Using VASP with PBE, the mean nearest-neighbour distance and formation energy were calculated for 8 crystals that contain germanium. The table shows the results. The mean atomic mass is not a result of the calculations. It follows directly from the formula.

\begin{tabular}{lrrrr}
\hline
crystal & structure & mean nearest-neighbour distance (Å) & formation energy (eV/atom) & mean atomic mass (u) \\
\hline
HfTi2Ge3O9 & P4mm & 1.962 & -2.2369 & 42 \\
HfNbGe2O6 & P4/mmm & 2.165 & -1.9637 & 51 \\
ZnGeO2 & P-4m2 & 2.070 & -0.9983 & 43 \\
YGeSbS4 & I-4m2 & 2.726 & -0.8005 & 59 \\
GePb3Se4 & Pm-3m & 3.054 & -0.4259 & 126 \\
Ge3PbSe4 & Pm-3m & 2.915 & -0.2378 & 93 \\
Si2Ge3Pb & Cm & 2.472 & 0.1720 & 80 \\
GaGe3 & Fm-3m & 2.923 & 0.2725 & 72 \\
\hline
\end{tabular}

Of all the crystals listed, GePb3Se4 has the largest mean nearest-neighbour distance (3.054 Å) and HfTi2Ge3O9 the smallest (1.962 Å). On the whole, the mean atomic mass is higher where the mean nearest-neighbour distance is larger. Against this tendency, YGeSbS4 has a larger mean nearest-neighbour distance than Si2Ge3Pb (2.726 Å against 2.472 Å) and still a lower mean atomic mass (59 u against 80 u).